Calculated density of states near the Fermi level, volume per atom and density for crystals of space group Cmm2

Here you will find 12 crystals of space group Cmm2 together with their density of states near the Fermi level, volume per atom and density. Every value comes from an r2SCAN calculation run in VASP.

```
crystal     DOS within 0.2 eV of the Fermi level (states/eV per atom)  volume per atom (Å³)  density (g/cm³)
Si5Sn2Pb                                                         0.04                25.567              4.7
Si4GeSn3                                                         0.02                25.486              4.4
Zr3Ge2PbC2                                                       0.51                22.252              6.1
Zr3HfGe2C2                                                       0.76                20.985              6.1
Zr3NbGe2C2                                                       0.48                20.259              5.5
TaW                                                              0.71                16.875             17.9
TiW                                                              1.27                16.231             11.9
ZrSi3Ge2C2                                                       0.19                16.201              4.4
W3Mo5                                                            0.53                15.806             13.5
TiNbSiGe                                                         0.43                15.803              6.3
Si5GeC2                                                          0.07                15.097              3.3
Cr5W3                                                            0.62                13.231             12.7
```

Among the crystals in the table, TaW has the highest density at 17.9 g/cm³, and Si5GeC2 has the lowest at 3.3 g/cm³. On the whole, density of states near the Fermi level and density rise together here: a higher density of states near the Fermi level usually comes with a higher density. An example that goes the other way: the density of states near the Fermi level of Zr3HfGe2C2 (0.76 states/eV per atom) is higher than that of W3Mo5 (0.53 states/eV per atom), and still Zr3HfGe2C2 has a lower density, 6.1 g/cm³ compared with 13.5 g/cm³. Of the crystals in the table, 4 contain tungsten. Their mean density is 14.0 g/cm³, while the rest average 5.1 g/cm³. Keep in mind that these results say nothing about whether each crystal can be made. Some are known only from calculations.